## Table of maximum gap near the Fermi level and maximum atomic spin moment for point defects in crystals that contain indium

Each of the 16 point defects in crystals that contain indium in the table was calculated with PBE in SIESTA, and the columns give the resulting maximum gap near the Fermi level and maximum atomic spin moment. A prior relaxation with PBEsol provided the crystal structures for these calculations.

```json
[
  {"crystal": "AlGaInP3", "crystal structure": "Imm2", "defect": "In vacancy, cell of 29 atoms", "max. gap near the Fermi level (eV)": 1.2, "max. spin moment of an atom (μB)": 0.21},
  {"crystal": "AlGaIn2O6", "crystal structure": "P-6m2", "defect": "Pb-doped, cell of 30 atoms", "max. gap near the Fermi level (eV)": 0.9, "max. spin moment of an atom (μB)": 0.22},
  {"crystal": "AlInCdO4", "crystal structure": "R3m", "defect": "In vacancy, cell of 27 atoms", "max. gap near the Fermi level (eV)": 1.2, "max. spin moment of an atom (μB)": 0.41},
  {"crystal": "MnAlInO4", "crystal structure": "Imma", "defect": "O interstitial, cell of 29 atoms", "max. gap near the Fermi level (eV)": 0.7, "max. spin moment of an atom (μB)": 4.57},
  {"crystal": "ZnIn2O4", "crystal structure": "spinel", "defect": "In vacancy, cell of 27 atoms", "max. gap near the Fermi level (eV)": 1.1, "max. spin moment of an atom (μB)": 0.43},
  {"crystal": "YInN2", "crystal structure": "R-3m", "defect": "Y vacancy, cell of 27 atoms", "max. gap near the Fermi level (eV)": 1.6, "max. spin moment of an atom (μB)": 0.29},
  {"crystal": "Sc3Zn2InO8", "crystal structure": "Cm", "defect": "Zn vacancy (site 1 of 2), cell of 27 atoms", "max. gap near the Fermi level (eV)": 2.5, "max. spin moment of an atom (μB)": 0.57},
  {"crystal": "Sc2GaInO6", "crystal structure": "R3", "defect": "In vacancy, cell of 39 atoms", "max. gap near the Fermi level (eV)": 3.2, "max. spin moment of an atom (μB)": 0.51},
  {"crystal": "YScIn2N4", "crystal structure": "Pm", "defect": "6.25% C", "max. gap near the Fermi level (eV)": 0.8, "max. spin moment of an atom (μB)": 0.31},
  {"crystal": "ScAl2InN4", "crystal structure": "P2/m", "defect": "Sc vacancy, cell of 31 atoms", "max. gap near the Fermi level (eV)": 2.0, "max. spin moment of an atom (μB)": 0.13},
  {"crystal": "AlGaInN3", "crystal structure": "Imm2", "defect": "In vacancy, cell of 29 atoms", "max. gap near the Fermi level (eV)": 0.8, "max. spin moment of an atom (μB)": 0.65},
  {"crystal": "AlInO3", "crystal structure": "R32", "defect": "Pb-doped, cell of 40 atoms", "max. gap near the Fermi level (eV)": 1.2, "max. spin moment of an atom (μB)": 0.22},
  {"crystal": "Sc4In3N7", "crystal structure": "R-3m", "defect": "Sc vacancy (site 1 of 2), cell of 41 atoms", "max. gap near the Fermi level (eV)": 0.9, "max. spin moment of an atom (μB)": 0.25},
  {"crystal": "Al2GaInSe6", "crystal structure": "P1", "defect": "25% Ti", "max. gap near the Fermi level (eV)": 0.9, "max. spin moment of an atom (μB)": 0.82},
  {"crystal": "AlInCu2O4", "crystal structure": "P-3m1", "defect": "In vacancy, cell of 31 atoms", "max. gap near the Fermi level (eV)": 1.2, "max. spin moment of an atom (μB)": 0.27},
  {"crystal": "TaInO4", "crystal structure": "P2/c", "defect": "In vacancy, cell of 23 atoms", "max. gap near the Fermi level (eV)": 3.0, "max. spin moment of an atom (μB)": 0.64}
]
```

Sorting by maximum atomic spin moment gives no clear order in maximum gap near the Fermi level. Of all entries, the O interstitial in MnAlInO4 has the largest maximum atomic spin moment, 4.57 μB, and the Sc vacancy in ScAl2InN4 the smallest, 0.13 μB. In maximum atomic spin moment, the In vacancy in AlGaInN3 and the In vacancy in TaInO4 are close, at 0.65 μB and 0.64 μB, yet in maximum gap near the Fermi level they are well apart, at 0.8 eV and 3.0 eV.